For 18 crystals that contain titanium, the table gives the heat capacity at 300 K and volume per atom as calculated with PET-OMAD-S in UPET. Only the mean atomic mass comes from the formula. It is not an outcome of the calculations.

```json
[
  {"crystal": "TiN", "structure": "zinc blende", "mean atomic mass (u)": 31, "isobaric heat capacity at 300 K (J/(K·mol of atoms))": 18.41, "volume per atom (Å³)": 11.8},
  {"crystal": "TiO2", "structure": "P2_1/c", "mean atomic mass (u)": 27, "isobaric heat capacity at 300 K (J/(K·mol of atoms))": 18.27, "volume per atom (Å³)": 9.5},
  {"crystal": "TiZn3", "structure": "Cu3Au type", "mean atomic mass (u)": 61, "isobaric heat capacity at 300 K (J/(K·mol of atoms))": 24.41, "volume per atom (Å³)": 14.3},
  {"crystal": "TiSiC2", "structure": "P3m1", "mean atomic mass (u)": 25, "isobaric heat capacity at 300 K (J/(K·mol of atoms))": 16.30, "volume per atom (Å³)": 11.6},
  {"crystal": "Ti3Ru2Os", "structure": "P-3m1", "mean atomic mass (u)": 89, "isobaric heat capacity at 300 K (J/(K·mol of atoms))": 23.11, "volume per atom (Å³)": 14.2},
  {"crystal": "TiPdSi", "structure": "Pnma", "mean atomic mass (u)": 61, "isobaric heat capacity at 300 K (J/(K·mol of atoms))": 22.48, "volume per atom (Å³)": 14.5},
  {"crystal": "TiAlAu2", "structure": "Heusler", "mean atomic mass (u)": 117, "isobaric heat capacity at 300 K (J/(K·mol of atoms))": 24.60, "volume per atom (Å³)": 16.2},
  {"crystal": "YTi3N4", "structure": "Pm-3m", "mean atomic mass (u)": 36, "isobaric heat capacity at 300 K (J/(K·mol of atoms))": 19.65, "volume per atom (Å³)": 10.6},
  {"crystal": "ScTiN2", "structure": "P4/mmm", "mean atomic mass (u)": 30, "isobaric heat capacity at 300 K (J/(K·mol of atoms))": 18.39, "volume per atom (Å³)": 10.1},
  {"crystal": "TiInCu2", "structure": "Heusler", "mean atomic mass (u)": 72, "isobaric heat capacity at 300 K (J/(K·mol of atoms))": 24.43, "volume per atom (Å³)": 14.6},
  {"crystal": "TiNb2B6", "structure": "R-3m", "mean atomic mass (u)": 33, "isobaric heat capacity at 300 K (J/(K·mol of atoms))": 16.13, "volume per atom (Å³)": 8.9},
  {"crystal": "TiAl4", "structure": "I4/mmm", "mean atomic mass (u)": 31, "isobaric heat capacity at 300 K (J/(K·mol of atoms))": 23.44, "volume per atom (Å³)": 16.1},
  {"crystal": "ZrTiNi2Sn2", "structure": "P-4m2", "mean atomic mass (u)": 82, "isobaric heat capacity at 300 K (J/(K·mol of atoms))": 23.59, "volume per atom (Å³)": 17.8},
  {"crystal": "Ti2Ag", "structure": "I4/mmm", "mean atomic mass (u)": 68, "isobaric heat capacity at 300 K (J/(K·mol of atoms))": 23.75, "volume per atom (Å³)": 16.5},
  {"crystal": "Ti3Sb", "structure": "Pm-3n", "mean atomic mass (u)": 66, "isobaric heat capacity at 300 K (J/(K·mol of atoms))": 23.96, "volume per atom (Å³)": 17.1},
  {"crystal": "Ti2RuMo", "structure": "P4/mmm", "mean atomic mass (u)": 73, "isobaric heat capacity at 300 K (J/(K·mol of atoms))": 23.31, "volume per atom (Å³)": 14.7},
  {"crystal": "TiTaRh6", "structure": "Fm-3m", "mean atomic mass (u)": 106, "isobaric heat capacity at 300 K (J/(K·mol of atoms))": 23.90, "volume per atom (Å³)": 13.9},
  {"crystal": "Ti3RuOs2", "structure": "P-3m1", "mean atomic mass (u)": 104, "isobaric heat capacity at 300 K (J/(K·mol of atoms))": 23.14, "volume per atom (Å³)": 14.3}
]
```

No crystal here exceeds TiAlAu2 in heat capacity at 300 K, and none falls below TiNb2B6. Crystals with a higher heat capacity at 300 K tend to have a larger volume per atom as well, though not without exception. Compare TiInCu2 and ZrTiNi2Sn2: the first has the higher heat capacity at 300 K, 24.43 J/(K·mol of atoms) against 23.59 J/(K·mol of atoms), but its volume per atom is smaller, 14.6 Å³ against 17.8 Å³.